This table reports calculated gap between filled and empty levels and maximum atomic spin moment for 8 scandium-doped crystals. All values come from HSE06 calculations performed in VASP. Prior to these calculations, all structures were relaxed with r2SCAN.

```
crystal    crystal structure                      defect  gap between filled and empty levels (eV)  max. spin moment of an atom (μB)
LiLa2FeO6                R-3  Sc-doped, cell of 40 atoms                                       2.4                               2.8
CaB2S4                  Cccm  Sc-doped, cell of 42 atoms                                       1.1                               0.7
SrWO4                 I4_1/a  Sc-doped, cell of 24 atoms                                       1.0                               0.7
ZnTe             zinc blende  Sc-doped, cell of 32 atoms                                       0.1                               0.6
CaMoO4                I4_1/a  Sc-doped, cell of 48 atoms                                       0.0                               0.4
PbTiO3                  P4mm  Sc-doped, cell of 40 atoms                                       0.3                               0.3
Sr3Ti2O7              I4/mmm  Sc-doped, cell of 48 atoms                                       0.0                               0.1
BaH2                    Pnma  Sc-doped, cell of 24 atoms                                       0.5                               0.0
```

In the majority of cases, the crystals of larger maximum atomic spin moment are also those of larger gap between filled and empty levels. An exception is Sc-doped CaMoO4. Its maximum atomic spin moment (0.4 μB) is larger than that of Sc-doped BaH2 (0.0 μB), yet its gap between filled and empty levels, 0.0 eV, is smaller than the 0.5 eV of Sc-doped BaH2.